Calculated formation energy, effective electron mass and mean nearest-neighbour distance for crystals of three elements

Here we look at 19 crystals of three elements. For each one, the table gives the formation energy, effective electron mass and mean nearest-neighbour distance as calculated with AM05 using SIESTA.

| crystal | structure | formation energy (eV/atom) | electron mass (mₑ) | mean nearest-neighbour distance (Å) |
|---|---|---|---|---|
| SnSiO4 | C222_1 | -2.0529 | 0.57 | 1.699 |
| AlGaO3 | R3c | -2.4371 | 0.32 | 1.894 |
| Cu3AgO2 | R-3m | -0.2586 | 0.84 | 1.895 |
| GeSnO4 | P-42_1m | -1.5914 | 0.15 | 1.946 |
| TiHgN2 | P3m1 | -0.5152 | 0.43 | 1.954 |
| LuGaO3 | R3c | -2.6900 | 0.36 | 1.998 |
| GaInN2 | P3m1 | -0.2754 | 0.05 | 2.005 |
| YGaN2 | P3m1 | -1.0185 | 0.21 | 2.051 |
| Al4InN5 | R-3m | -1.0243 | 0.49 | 2.073 |
| La5ScO9 | P3m1 | -3.4326 | 1.76 | 2.342 |
| Al2TeS2 | I4_1md | -0.8713 | 0.43 | 2.348 |
| Zn5Hg3S8 | P3m1 | -0.5323 | 0.10 | 2.376 |
| Si4GeSn | C222_1 | 0.0809 | 0.27 | 2.431 |
| MgZnSe2 | P6_3mc | -0.8807 | 0.13 | 2.507 |
| Mg2SeS | P-4m2 | -1.3114 | 0.23 | 2.511 |
| Li3SbS4 | I-43m | -0.7192 | 1.01 | 2.537 |
| Na3Ag2Cl5 | C2/m | -1.3075 | 0.37 | 2.767 |
| Pb2SeS | P-4m2 | -0.3595 | 0.52 | 2.879 |
| K8SeS3 | Pm-3m | -1.1595 | 0.35 | 3.235 |

In this set of crystals, the effective electron mass does not tell us much about the formation energy. The two show no clear connection. A quick scan shows that the effective electron mass ranges from 0.05 mₑ for GaInN2 up to 1.76 mₑ for La5ScO9.